## Computed maximum shift of a host atom, gap between filled and empty levels and outward shift of the neighbours of point defects in crystals that contain carbon

The table lists the maximum shift of a host atom, gap between filled and empty levels and outward shift of the neighbours of 8 point defects in crystals that contain carbon. All values were calculated with PBE in GPAW.

| crystal | crystal structure | defect | max. shift of a host atom (Å) | gap between filled and empty levels (eV) | mean outward shift of neighbours (Å) |
|---|---|---|---|---|---|
| HfSiC2 | R3m | Si-on-Hf antisite, cell of 28 atoms | 0.223 | 1.3 | -0.2 |
| Si4GeC5 | Cm | Ge-on-C antisite (site 5 of 5), cell of 30 atoms | 0.284 | 0.9 | 0.3 |
| SiC7 | P-42m | C vacancy (site 2 of 3), −1% biaxial strain in the (001) plane, cell of 31 atoms | 0.253 | 0.7 | 0.0 |
| Si2GeC3 | P3m1 | C vacancy (next to 1 Ge and 3 Si), cell of 23 atoms | 0.159 | 0.1 | 0.0 |
| SiC | P6_3mc | C vacancy (site 2 of 2), −0.75% biaxial strain in the (0001) plane, cell of 31 atoms | 0.070 | 0.0 | 0.0 |
| NbGaC2 | P6_3mc | Ga vacancy, cell of 31 atoms | 0.663 | 0.0 | 0.3 |
| Si4Ge3C | Pm | C vacancy (site 1 of 2), cell of 31 atoms | 1.580 | 0.0 | -0.2 |
| Si5SnC6 | Cm | C vacancy (site 5 of 6), cell of 23 atoms | 0.158 | 0.0 | 0.0 |

Knowing the outward shift of the neighbours of a crystal here does not help predict its gap between filled and empty levels.